**Longitudinal speed of sound, shear modulus, elastic constant C44 and density of crystals that contain silver**

This table holds longitudinal speed of sound, shear modulus, elastic constant C44 and density for 20 crystals that contain silver. The calculations used PET-OMat-S as implemented in UPET 0.3.1.

```json
[
  {"crystal": "CuAg2Ir3", "structure": "P3m1", "longitudinal speed of sound (km/s)": 4.2, "shear modulus (GPa)": 70.01, "C44 (GPa)": 41.41, "density (g/cm³)": 15.69},
  {"crystal": "AgPt7", "structure": "Fm-3m", "longitudinal speed of sound (km/s)": 3.9, "shear modulus (GPa)": 55.54, "C44 (GPa)": 77.79, "density (g/cm³)": 19.43},
  {"crystal": "Ni3Ag4Ir", "structure": "R3m", "longitudinal speed of sound (km/s)": 4.3, "shear modulus (GPa)": 49.21, "C44 (GPa)": 36.00, "density (g/cm³)": 11.30},
  {"crystal": "Al3CoNiAg", "structure": "P3m1", "longitudinal speed of sound (km/s)": 5.6, "shear modulus (GPa)": 48.90, "C44 (GPa)": 48.46, "density (g/cm³)": 6.35},
  {"crystal": "YAg", "structure": "CsCl type", "longitudinal speed of sound (km/s)": 3.9, "shear modulus (GPa)": 27.96, "C44 (GPa)": 30.70, "density (g/cm³)": 6.75},
  {"crystal": "YAg2B2C", "structure": "I4/mmm", "longitudinal speed of sound (km/s)": 4.9, "shear modulus (GPa)": 26.55, "C44 (GPa)": 19.37, "density (g/cm³)": 6.77},
  {"crystal": "In4NiAg", "structure": "P4/mmm", "longitudinal speed of sound (km/s)": 3.4, "shear modulus (GPa)": 25.52, "C44 (GPa)": 27.38, "density (g/cm³)": 7.70},
  {"crystal": "Mn2NiAgSb2", "structure": "R3m", "longitudinal speed of sound (km/s)": 4.0, "shear modulus (GPa)": 25.32, "C44 (GPa)": 28.70, "density (g/cm³)": 7.28},
  {"crystal": "InNi3AgBi", "structure": "P3m1", "longitudinal speed of sound (km/s)": 3.6, "shear modulus (GPa)": 25.27, "C44 (GPa)": 21.37, "density (g/cm³)": 10.51},
  {"crystal": "Y3Ag4", "structure": "R-3", "longitudinal speed of sound (km/s)": 3.6, "shear modulus (GPa)": 21.26, "C44 (GPa)": 19.33, "density (g/cm³)": 7.07},
  {"crystal": "AlCd2AgS4", "structure": "I-42m", "longitudinal speed of sound (km/s)": 4.4, "shear modulus (GPa)": 18.09, "C44 (GPa)": 25.91, "density (g/cm³)": 4.25},
  {"crystal": "MgAg2", "structure": "cubic Laves", "longitudinal speed of sound (km/s)": 3.6, "shear modulus (GPa)": 17.47, "C44 (GPa)": 26.08, "density (g/cm³)": 6.68},
  {"crystal": "Ag2PSe", "structure": "R-3m", "longitudinal speed of sound (km/s)": 4.0, "shear modulus (GPa)": 17.47, "C44 (GPa)": 33.09, "density (g/cm³)": 7.00},
  {"crystal": "InAg2BSe4", "structure": "I-4", "longitudinal speed of sound (km/s)": 3.7, "shear modulus (GPa)": 17.42, "C44 (GPa)": 21.13, "density (g/cm³)": 5.65},
  {"crystal": "ZnAgAuGeTe4", "structure": "I-4", "longitudinal speed of sound (km/s)": 3.2, "shear modulus (GPa)": 16.16, "C44 (GPa)": 22.37, "density (g/cm³)": 6.33},
  {"crystal": "GaAgTe2", "structure": "P-4m2", "longitudinal speed of sound (km/s)": 3.3, "shear modulus (GPa)": 15.86, "C44 (GPa)": 22.29, "density (g/cm³)": 5.65},
  {"crystal": "AgAu4", "structure": "R-3m", "longitudinal speed of sound (km/s)": 2.9, "shear modulus (GPa)": 10.68, "C44 (GPa)": 9.53, "density (g/cm³)": 16.62},
  {"crystal": "Ag3BiS3", "structure": "R3c", "longitudinal speed of sound (km/s)": 2.3, "shear modulus (GPa)": 7.48, "C44 (GPa)": 7.54, "density (g/cm³)": 6.31},
  {"crystal": "Cs2AlAgBr6", "structure": "Fm-3m", "longitudinal speed of sound (km/s)": 2.6, "shear modulus (GPa)": 5.85, "C44 (GPa)": 10.23, "density (g/cm³)": 4.47},
  {"crystal": "AlCuAg", "structure": "half-Heusler", "longitudinal speed of sound (km/s)": 3.8, "shear modulus (GPa)": 5.70, "C44 (GPa)": 5.52, "density (g/cm³)": 6.36}
]
```

A higher shear modulus tends to go with a higher elastic constant C44. YAg2B2C and Ag2PSe break the trend. With 26.55 GPa, the shear modulus of YAg2B2C is higher than the 17.47 GPa of Ag2PSe. The elastic constant C44 of YAg2B2C is lower, though: 19.37 GPa against 33.09 GPa. The highest elastic constant C44 is found for AgPt7 (77.79 GPa), the lowest elastic constant C44 for AlCuAg (5.52 GPa).

Whether every crystal here can be made is not clear from these calculations. Some are hypothetical.